LAMMPS was used with MEAM to calculate volume per atom and density. The calculations cover 12 crystals with the bcc structure. The table below gives the results.

```
crystal  volume per atom (Å³)  density (g/cm³)
Ca                       43.0             1.55
Y                        33.1             4.46
Zr                       22.9             6.60
Nb                       18.0             8.57
Al                       16.8             2.67
Ag                       16.5            10.85
W                        15.8            19.28
Mo                       15.6            10.23
Ir                       14.9            21.39
Rh                       14.4            11.88
Pd                       14.1            12.53
Cu                       11.6             9.11
```

For Ca, the volume per atom is 43.0 Å³. No other crystal in the table reaches this value. At the other end, Cu has the smallest volume per atom, 11.6 Å³. In this table, a larger volume per atom tends to go with a lower density. The tendency has exceptions.

The tendency does not hold for every pair. For W, the volume per atom is larger than for Cu (15.8 Å³ and 11.6 Å³), but the density is higher (19.28 g/cm³ and 9.11 g/cm³). W has the larger volume per atom of the two, yet it is denser than Cu. The reason is that its atoms are heavier on average. Its mean atomic mass is 183.8 u, against 63.5 u for Cu. Al and Ag stand close together in volume per atom, at 16.8 Å³ and 16.5 Å³. In density they are clearly apart, at 2.67 g/cm³ and 10.85 g/cm³.